## Crystals of space group Pm: mean nearest-neighbour distance, density of states near the Fermi level and density

This log entry collects the mean nearest-neighbour distance, density of states near the Fermi level and density of 9 crystals of space group Pm, calculated at the PBEsol level in GPAW.

```json
[
  {"crystal": "NaAuH2O2", "mean nearest-neighbour distance (Å)": 1.4470, "DOS within 0.2 eV of the Fermi level (states/eV per atom)": 0.11, "density (g/cm³)": 6.48},
  {"crystal": "CuAg5Sn2", "mean nearest-neighbour distance (Å)": 2.8519, "DOS within 0.2 eV of the Fermi level (states/eV per atom)": 0.26, "density (g/cm³)": 9.98},
  {"crystal": "ZrTa3Si4", "mean nearest-neighbour distance (Å)": 2.5169, "DOS within 0.2 eV of the Fermi level (states/eV per atom)": 0.49, "density (g/cm³)": 9.96},
  {"crystal": "ZrPtSiGe", "mean nearest-neighbour distance (Å)": 2.5762, "DOS within 0.2 eV of the Fermi level (states/eV per atom)": 0.51, "density (g/cm³)": 9.50},
  {"crystal": "ZrPdSiGe", "mean nearest-neighbour distance (Å)": 2.5754, "DOS within 0.2 eV of the Fermi level (states/eV per atom)": 0.52, "density (g/cm³)": 7.43},
  {"crystal": "ZrNb3Si4", "mean nearest-neighbour distance (Å)": 2.5192, "DOS within 0.2 eV of the Fermi level (states/eV per atom)": 0.52, "density (g/cm³)": 6.40},
  {"crystal": "ZrNiSiGe", "mean nearest-neighbour distance (Å)": 2.4529, "DOS within 0.2 eV of the Fermi level (states/eV per atom)": 0.55, "density (g/cm³)": 6.76},
  {"crystal": "HfTi2MoSi4", "mean nearest-neighbour distance (Å)": 2.4836, "DOS within 0.2 eV of the Fermi level (states/eV per atom)": 0.55, "density (g/cm³)": 6.72},
  {"crystal": "V3WSi2Ge2", "mean nearest-neighbour distance (Å)": 2.5246, "DOS within 0.2 eV of the Fermi level (states/eV per atom)": 0.66, "density (g/cm³)": 8.02}
]
```

Looking down the density column, the values run from 6.40 g/cm³ for ZrNb3Si4 to 9.98 g/cm³ for CuAg5Sn2. As a rule, though with exceptions, the mean nearest-neighbour distance is larger in crystals whose density is higher. An exception is ZrTa3Si4 against ZrPdSiGe. Its density is higher (9.96 g/cm³ against 7.43 g/cm³), yet its mean nearest-neighbour distance is smaller (2.5169 Å against 2.5754 Å). A further pair goes against the trend as well. Compared with ZrNb3Si4, ZrNiSiGe has the higher density, 6.76 g/cm³ against 6.40 g/cm³, but its mean nearest-neighbour distance, at 2.4529 Å, is smaller than the 2.5192 Å of ZrNb3Si4. Similar density does not mean similar mean nearest-neighbour distance here. NaAuH2O2 (6.48 g/cm³) and ZrNb3Si4 (6.40 g/cm³) reach 1.4470 Å and 2.5192 Å respectively. Each step down the group increases the density, as the series ZrNiSiGe 6.76 g/cm³, ZrPdSiGe 7.43 g/cm³, ZrPtSiGe 9.50 g/cm³ shows.

Not all of these crystals are known to be makeable, and calculations like these cannot tell. Some are paper crystals only.